## Calculated density and volume per atom of crystals of space group Cmcm

The table below lists the density and volume per atom of 7 crystals of space group Cmcm, calculated at the BEEF-vdW level with VASP. Unlike the other columns, the mean atomic mass is fixed by the formula and not calculated.

| crystal | mean atomic mass (u) | density (g/cm³) | volume per atom (Å³) |
|---|---|---|---|
| Al2O3 | 20.4 | 4.00 | 8.47 |
| ZrSi2 | 49.1 | 4.87 | 16.74 |
| AlCu2 | 51.4 | 6.57 | 12.98 |
| ZrGe2 | 78.8 | 7.05 | 18.57 |
| TiCu2 | 58.3 | 7.08 | 13.67 |
| Zr3Te2Se | 101.3 | 7.31 | 23.02 |
| Cu2Pt | 107.4 | 13.07 | 13.65 |

At the top of the range for density is Cu2Pt, with 13.07 g/cm³. At the bottom is Al2O3, with 4.00 g/cm³. There is a general tendency for the mean atomic mass to be higher where the density is higher. Compare TiCu2 with ZrGe2: density 7.08 g/cm³ against 7.05 g/cm³, mean atomic mass 58.3 u against 78.8 u. Here the higher density comes with a lower mean atomic mass, contrary to the tendency. Density is obtained by dividing the mean atomic mass by the volume per atom. If these are in u and Å³, a factor of 1.6605 converts the result to g/cm³. The 3 crystals that contain copper have a mean density of 8.91 g/cm³, against 5.81 g/cm³ for the remainder.